For 6 crystals with the Heusler structure, the net spin moment per atom, lattice parameter a and shear modulus were calculated with PBEsol using the unnamed code. The results are given in the table below.

<table>
<tr><th>crystal</th><th>net moment per atom (μB)</th><th>a (Å)</th><th>shear modulus (GPa)</th></tr>
<tr><td>MnCo2Si</td><td>1.250</td><td>5.560</td><td>120.2</td></tr>
<tr><td>InFeCo2</td><td>1.274</td><td>5.884</td><td>69.8</td></tr>
<tr><td>MnCo2Sb</td><td>1.484</td><td>5.930</td><td>76.9</td></tr>
<tr><td>TmInAu2</td><td>0.347</td><td>6.883</td><td>22.3</td></tr>
<tr><td>TmInAg2</td><td>0.347</td><td>6.893</td><td>20.4</td></tr>
<tr><td>VMn2Si</td><td>0.185</td><td>5.600</td><td>141.2</td></tr>
</table>

- In most cases, a larger lattice parameter a was accompanied by a lower shear modulus.
- Compared with InFeCo2, MnCo2Sb had a larger lattice parameter a (5.930 Å against 5.884 Å) but a higher shear modulus (76.9 GPa against 69.8 GPa), contrary to the trend.
- The lattice parameter a ranged from 5.560 Å for MnCo2Si to 6.893 Å for TmInAg2.